# The change in volume per atom, substitution energy and distance to the site's neighbours of vanadium-doped crystals that contain carbon

We calculated the change in volume per atom, substitution energy and distance to the site's neighbours of 14 vanadium-doped crystals that contain carbon. The calculations used PBEsol and were run in the unnamed plane-wave code.

\begin{tabular}{lrrrrr}
\hline
crystal & crystal structure & defect & change in volume (\%) & substitution energy (eV) & mean distance to neighbours (Å) \\
\hline
SiC & zinc blende & V-doped, cell of 54 atoms & 0.453 & 2.42 & 1.9427 \\
ZrCr3Al2C2 & P3m1 & V-doped, cell of 32 atoms & 0.701 & -0.68 & 1.9823 \\
Ti3AlC2 & P6\_3/mmc & V-doped, cell of 48 atoms & -0.679 & 0.35 & 1.9884 \\
TiAl2W3C2 & P3m1 & V-doped, cell of 32 atoms & -0.572 & -1.34 & 2.0291 \\
Zr2W2C3 & R3m & V-doped, cell of 28 atoms & -0.421 & -0.48 & 2.0414 \\
TiTaC & Imma & V-doped, cell of 24 atoms & -1.273 & 0.50 & 2.0502 \\
Ta2GaC & P6\_3/mmc & V-doped, cell of 32 atoms & -0.904 & 0.12 & 2.0648 \\
Ti3W3C5 & Cm & V-doped, cell of 33 atoms & -0.615 & 1.15 & 2.0742 \\
TiTaCN & R3m & V-doped, cell of 52 atoms & -0.294 & 1.39 & 2.1420 \\
TaNbC2 & R-3m & V-doped, cell of 28 atoms & -1.131 & 0.57 & 2.1816 \\
TaNb3C4 & Pmm2 & V-doped, cell of 32 atoms & -1.117 & 0.62 & 2.1900 \\
Hf2TiC3 & Cmmm & V-doped, cell of 24 atoms & -0.845 & 1.24 & 2.2131 \\
ZrTa2C3 & P-3m1 & V-doped, cell of 24 atoms & -2.395 & 1.72 & 2.2195 \\
Zr3HfC4 & Pm-3m & V-doped, cell of 32 atoms & -1.955 & 1.82 & 2.2302 \\
\hline
\end{tabular}

The distance to the site's neighbours ranges from 1.9427 Å for V-doped SiC to 2.2302 Å for V-doped Zr3HfC4. Crystals with a larger change in volume per atom mostly have a smaller distance to the site's neighbours. Compare V-doped TiTaCN with V-doped Ti3AlC2. The change in volume per atom is -0.294 % for V-doped TiTaCN and -0.679 % for V-doped Ti3AlC2. The distance to the site's neighbours is 2.1420 Å for V-doped TiTaCN and 1.9884 Å for V-doped Ti3AlC2, so it is larger for the crystal with the larger change in volume per atom. The 3 crystals that contain aluminium have a mean distance to the site's neighbours of 1.9999 Å. The others have a mean of 2.1227 Å. The defects are neutral. Their energies are for atoms exchanged with the pure elements.